Silver-doped crystals that contain titanium: calculated distance to the site's neighbours and change in volume per atom

Below are the distance to the site's neighbours and change in volume per atom for 8 silver-doped crystals that contain titanium. All values come from PBE calculations that I ran in VASP.

| crystal | crystal structure | defect | mean distance to neighbours (Å) | change in volume (%) |
|---|---|---|---|---|
| TiSiO4 | I-4 | Ag-doped, cell of 24 atoms | 1.98 | -5.53 |
| Mg7Ti | P-6m2 | Ag-doped, cell of 24 atoms | 3.09 | -1.73 |
| Sr2TiSnO6 | I4/m | Ag-doped, cell of 40 atoms | 2.89 | -0.33 |
| Ti2CdNiO6 | R3 | Ag-doped, cell of 40 atoms | 2.34 | -0.28 |
| TiAl4Cu | I-4m2 | Ag-doped, cell of 24 atoms | 2.83 | 1.87 |
| Mg2TiO4 | Imma | Ag-doped, cell of 28 atoms | 2.16 | 2.71 |
| LiTi2O4 | spinel | Ag-doped, cell of 28 atoms | 2.17 | 3.69 |
| SrTi2PbO6 | I4mm | Ag-doped, cell of 40 atoms | 2.65 | 3.76 |

The distance to the site's neighbours ranges from 1.98 Å for Ag-doped TiSiO4 to 3.09 Å for Ag-doped Mg7Ti. Comparing change in volume per atom with distance to the site's neighbours across these crystals gives no recognisable trend.